Results for films with (100) faces: work function and density of states near the Fermi level

The table gives work function and density of states near the Fermi level of 7 films with (100) faces. These are calculated values, obtained with optB88-vdW in CP2K. The crystal structures were relaxed beforehand with PBEsol.

```
crystal       crystal structure   film  work function (eV)  DOS within 0.2 eV of the Fermi level (states/eV per atom)
La3Sc(100)                 Imm2  9.0 Å                 3.0                                                       1.66
TiMoN(100)                 Imma  6.2 Å                 3.9                                                       0.77
TiGe2(100)                 Fddd  3.8 Å                 4.2                                                       0.66
ScSi(100)                  Cmcm  7.9 Å                 4.2                                                       0.96
WMoSi4(100)                C2/m  7.8 Å                 4.6                                                       0.47
La2CuO4(100)             I4/mmm  4.0 Å                 4.7                                                       0.22
Pt2SiGe(100)               Pmma  4.9 Å                 5.1                                                       0.18
```

Sorting by density of states near the Fermi level roughly reverses the order by work function. A higher density of states near the Fermi level mostly means a smaller work function. Compare ScSi(100) and TiMoN(100). Density of states near the Fermi level: 0.96 states/eV per atom and 0.77 states/eV per atom. Work function: 4.2 eV and 3.9 eV. So ScSi(100) has the higher density of states near the Fermi level but the larger work function.